For 8 films that contain platinum, the density of states near the Fermi level, work function and mean nearest-neighbour distance below were computed with LDA using VASP 6.6.1.

| crystal | crystal structure | film | DOS within 0.2 eV of the Fermi level (states/eV per atom) | work function (eV) | mean nearest-neighbour distance (Å) |
|---|---|---|---|---|---|
| CuPtSn2(10-10) | P-3m1 | 10.6 Å | 0.473 | 4.600 | 2.612 |
| Zn3Al8Ga4Pt3(100) | – | 9 Å, Ga at the surface | 0.368 | 4.402 | 2.507 |
| PdPtSi2(010) | P2_1/m | 3.6 Å | 0.645 | 5.098 | 2.398 |
| PtIrSi2(100) | – | 7 Å, Ir at the surface | 0.473 | 5.141 | 2.339 |
| PtSn4(001) | Ccce | 6.4 Å | 0.475 | 4.375 | 2.627 |
| Ni2PdPtSi2(11-20) | P3m1 | 3.9 Å | 0.679 | 4.928 | 2.281 |
| Ni2Pt(100) | I4/mmm | 5.3 Å | 2.034 | 5.482 | 2.383 |
| ZrPtSi2(100) | Pmn2_1 | 6.1 Å | 0.502 | 4.506 | 2.527 |

Where the mean nearest-neighbour distance is larger, the work function tends to be smaller. CuPtSn2(10-10) goes against this: its mean nearest-neighbour distance is larger than that of Zn3Al8Ga4Pt3(100) (2.612 Å against 2.507 Å), yet its work function is larger (4.600 eV against 4.402 eV). The mean nearest-neighbour distance ranges from 2.281 Å for Ni2PdPtSi2(11-20) to 2.627 Å for PtSn4(001).